### Formation energy, density and volume per atom of crystals of space group Cm that contain carbon

The table lists formation energy, density and volume per atom for 7 crystals of space group Cm that contain carbon. All values were calculated at the PBEsol level with VASP 6.6.1.

```
crystal      formation energy (eV/atom)  density (g/cm³)  volume per atom (Å³)
Ta3W3C5                         -0.2984           15.367                11.340
HfTa6NbC4                       -0.6445           14.013                13.875
Sb6Se5C5                         0.6969            5.707                21.556
Si4Ge2Sn3C5                      0.3705            5.303                15.071
SiSn2C3                          0.5022            5.004                16.677
Si2SnC2                          0.4927            4.667                14.155
Si7Ge3SnC                        0.2143            3.836                19.666
```

Among the crystals listed, formation energy is highest for Sb6Se5C5 and lowest for HfTa6NbC4, with 0.6969 eV/atom and -0.6445 eV/atom respectively. A higher formation energy mostly goes with a larger volume per atom. The tendency does not hold for Si2SnC2 compared with Si7Ge3SnC. Although Si2SnC2 has the higher formation energy (0.4927 eV/atom, against 0.2143 eV/atom for Si7Ge3SnC), its volume per atom of 14.155 Å³ is smaller than the 19.666 Å³ of Si7Ge3SnC. Crystals that contain silicon (4 entries) have a mean formation energy of 0.3949 eV/atom, the others one of -0.0820 eV/atom.